## Computed minimum direct gaps of crystals of four elements

This table holds the minimum direct gaps that I calculated for 12 crystals of four elements. The calculations were done with LAK in VASP. For the structures, I used those obtained earlier by relaxation with PBE. The mean atomic mass is given by the formula and was not part of the calculations.

\begin{tabular}{lrr}
\hline
crystal & minimum direct gap (eV) & mean atomic mass (u) \\
\hline
MgMoPb2O6 (I4/m) & 2.422 & 63.1 \\
BaZrAl2O6 (R32) & 3.571 & 37.9 \\
KLiCu2Te2 (P-3m1) & 1.315 & 71.4 \\
Sr2HfPbO6 (C2/m) & 2.598 & 65.7 \\
Mg2ZnGeO4 (R3m) & 2.782 & 31.3 \\
Zr2HfTiS8 (C222) & 0.554 & 55.4 \\
CaIn2AsP (P6\_3mc) & 1.018 & 75.1 \\
ZrAl2PbSe6 (I-42m) & 0.282 & 82.6 \\
Y2GeSnO7 (Cm) & 4.076 & 43.7 \\
Be2CdHgS4 (P3m1) & 1.841 & 57.4 \\
Cd5Te2SeS2 (I-4m2) & 1.024 & 96.0 \\
HfGeSn2N4 (Cm) & 2.039 & 68.1 \\
\hline
\end{tabular}

Sorting by minimum direct gap shows a tendency: the crystals with a larger minimum direct gap mostly have a lower mean atomic mass. This does not hold for HfGeSn2N4 and Zr2HfTiS8. Although HfGeSn2N4 has the larger minimum direct gap (2.039 eV against 0.554 eV), its mean atomic mass of 68.1 u is higher than that of Zr2HfTiS8, 55.4 u. Another exception concerns Sr2HfPbO6 and Be2CdHgS4: Sr2HfPbO6 has the larger minimum direct gap (2.598 eV against 1.841 eV), yet its mean atomic mass is higher than that of Be2CdHgS4 (65.7 u against 57.4 u). I separated the 5 crystals that contain oxygen from the rest. Their mean minimum direct gap is 3.090 eV, that of the rest 1.153 eV.